# Results for crystals that contain beryllium: formation energy, band gap, density and volume per atom

Below are 12 crystals that contain beryllium. Their formation energy, band gap, density and volume per atom come from calculations with PBEsol, run in VASP 6.6.1.

| crystal | formation energy (eV/atom) | band gap (eV) | density (g/cm³) | volume per atom (Å³) |
|---|---|---|---|---|
| KBe2BBr2O3 (R32) | -2.2983 | 4.77 | 2.87 | 17.738 |
| ZnBe2H6 (C222) | 0.0445 | 4.91 | 1.71 | 9.669 |
| KBeN (Cmce) | -0.5720 | 1.50 | 2.55 | 13.504 |
| Pr3BePTe4 (P-43m) | -0.8165 | 0.00 | 5.58 | 32.170 |
| BeCd3Se4 (Cmmm) | -0.3886 | 0.00 | 6.54 | 21.003 |
| Zn2BeSe3 (Immm) | -0.3549 | 0.00 | 6.09 | 17.106 |
| BeReN2 (P6_3/mmc) | -0.2113 | 0.00 | 11.30 | 8.200 |
| TaVBe2C2 (P-6m2) | -0.2424 | 0.00 | 8.92 | 8.501 |
| BeAl2Rh3 (P-3m1) | -0.9560 | 0.00 | 8.37 | 12.292 |
| LiMnBe3Au3 (R3) | -0.1085 | 0.00 | 10.98 | 12.847 |
| MgBe2N2 (P-3m1) | -1.1731 | 4.01 | 3.08 | 7.582 |
| MgBe2PN (C2/m) | -0.5976 | 0.21 | 2.71 | 10.712 |

The volume per atom does not follow the formation energy in any obvious way. Neither one rises or falls with the other across the table. Averaged over the 4 crystals that contain nitrogen, the volume per atom is 9.999 Å³. Averaged over all other crystals, it is 16.416 Å³.